The table below collects the effective electron mass and maximum zone-centre phonon frequency without LO shift for 10 crystals of three elements. Every value comes from a PBE calculation carried out in the unnamed code.

```
crystal                electron mass (mₑ)  max. phonon at Γ, no LO shift (cm⁻¹)
ZnPb2Cl6 (I4/mmm)                    0.43                                267.30
NaLuS2 (R-3m)                        0.53                                277.82
TaAgS3 (R3c)                         0.50                                440.87
Li2PdSe2 (Immm)                      0.29                                408.69
LaAl3O6 (R3)                         0.40                                723.56
HfPtSi (half-Heusler)                1.05                                249.90
Zr3Ge3N8 (R3)                        0.36                                786.43
ScGaO3 (R-3c)                        0.40                                636.68
SnSO5 (Pnma)                         0.31                               1214.42
Al3InO6 (Cm)                         0.34                                781.49
```

Of all entries, HfPtSi has the largest effective electron mass, at 1.05 mₑ, while Li2PdSe2 has the smallest effective electron mass, at 0.29 mₑ. In general, the effective electron mass runs against the maximum zone-centre phonon frequency without LO shift: where the maximum zone-centre phonon frequency without LO shift is higher, the effective electron mass is usually smaller. One departure from this trend is LaAl3O6: its maximum zone-centre phonon frequency without LO shift of 723.56 cm⁻¹ is higher than that of Li2PdSe2 (408.69 cm⁻¹), yet its effective electron mass, 0.40 mₑ, is larger than the 0.29 mₑ of Li2PdSe2.